# Point defects in crystals that contain barium and their calculated distance to the site's neighbours, substitution energy and change in volume per atom

Each of the 11 point defects in crystals that contain barium in the table was calculated with PET-OMAD-S in UPET 0.3.1, and the rows give the resulting distance to the site's neighbours, substitution energy and change in volume per atom.

| crystal | crystal structure | defect | mean distance to neighbours (Å) | substitution energy (eV) | change in volume (%) |
|---|---|---|---|---|---|
| Ba2CuHgO4 | P4/mmm | Y-doped, cell of 32 atoms | 2.44 | −1.823 | −2.471 |
| Ba5Ga5Sn | P-6m2 | Y-doped, cell of 33 atoms | 3.40 | 0.061 | −2.334 |
| BaMg2P2 | P-3m1 | Cu-doped, cell of 30 atoms | 2.53 | 1.691 | −1.606 |
| BaZrO3 | cubic perovskite | Sn-doped, cell of 40 atoms | 2.08 | 5.163 | −0.547 |
| Ba3Al3Ga2 | P6_3/mmc | Cu-doped, cell of 32 atoms | 2.48 | 0.975 | −0.414 |
| BaMoO3 | cubic perovskite | Cs-doped, cell of 40 atoms | 2.89 | 2.506 | 0.021 |
| Ba7Ga4As9 | Pmmn | Si-doped, cell of 40 atoms | 2.42 | 1.756 | 0.034 |
| BaTiO3 | Amm2 | Cs-doped, +1% biaxial strain in the (001) plane, cell of 30 atoms | 2.90 | 4.289 | 0.901 |
| BaNbS3 | P6_3/mmc | Zr-doped, cell of 30 atoms | 2.54 | −1.628 | 1.458 |
| BaGa2 | P4/nmm | Sn-doped, cell of 24 atoms | 2.88 | −0.263 | 1.785 |
| BaLaCuBO5 | P4bm | Ag-doped, cell of 36 atoms | 2.10 | 1.084 | 2.072 |

The change in volume per atom spans from −2.471 % for Y-doped Ba2CuHgO4 to 2.072 % for Ag-doped BaLaCuBO5. In these data the change in volume per atom does not follow the substitution energy in any evident way.